Calculated distance to the site's neighbours and change in volume per atom of calcium-doped crystals

Calculations with PET-OMat-S, performed in UPET 0.3.1, provide the distance to the site's neighbours and change in volume per atom of the 7 calcium-doped crystals gathered in the following table.

```
crystal     crystal structure                      defect  mean distance to neighbours (Å)  change in volume (%)
PbTe                rock salt  Ca-doped, cell of 32 atoms                           3.2382                -0.436
LiCoO2                   R-3m  Ca-doped, cell of 28 atoms                           2.2221                 5.856
BaPt2S3              P4_12_12  Ca-doped, cell of 24 atoms                           3.4607                -1.197
YH3O3                    P6_3  Ca-doped, cell of 28 atoms                           2.5336                -0.752
LuYO3                   P-3m1  Ca-doped, cell of 30 atoms                           2.4693                 1.712
LiNbO3                    R3c  Ca-doped, cell of 40 atoms                           2.3100                 3.497
Ba3SrNb2O9              P-3m1  Ca-doped, cell of 30 atoms                           2.9341                -1.214
```

The largest distance to the site's neighbours in the table belongs to Ca-doped BaPt2S3 (3.4607 Å), and the smallest to Ca-doped LiCoO2 (2.2221 Å). On the whole, the change in volume per atom is smaller where the distance to the site's neighbours is larger, although the trend is not strict. Among the departures from this tendency is Ca-doped PbTe. Its distance to the site's neighbours of 3.2382 Å exceeds the 2.5336 Å of Ca-doped YH3O3, whereas its change in volume per atom (-0.436 %) is larger than the -0.752 % found for Ca-doped YH3O3.